Below, 11 crystals of four elements are compared by their volume per atom, elastic constant C12 and Poisson's ratio, each calculated with PET-OMat-S as implemented in UPET.

| crystal | structure | volume per atom (Å³) | C12 (GPa) | Poisson's ratio |
|---|---|---|---|---|
| TaNbWC3 | P3m1 | 11.05 | 204 | 0.29 |
| Al2RuBiO6 | R3 | 10.77 | 140 | 0.30 |
| TiNbPb2O6 | P4/mmm | 13.27 | 110 | 0.31 |
| YFeBi2O6 | R3 | 14.48 | 104 | 0.33 |
| Y2Sc2InN5 | R3m | 13.08 | 98 | 0.24 |
| Ba2VBiO6 | I4/m | 15.23 | 93 | 0.34 |
| Ca3Ag3SbAs2 | P-62m | 22.96 | 28 | 0.26 |
| MgCd4Te4Se | R3m | 34.65 | 28 | 0.34 |
| Li2InBS4 | I-4 | 19.10 | 27 | 0.32 |
| Zn5TeSe2S2 | I-4m2 | 23.30 | 25 | 0.29 |
| Ga2InSbAs2 | I-4m2 | 27.79 | 19 | 0.26 |

For these crystals, the Poisson's ratio and the volume per atom appear to vary independently of each other. Taken as a group, the 3 crystals that contain bismuth show a mean Poisson's ratio of 0.32. For the remaining crystals the mean is 0.29.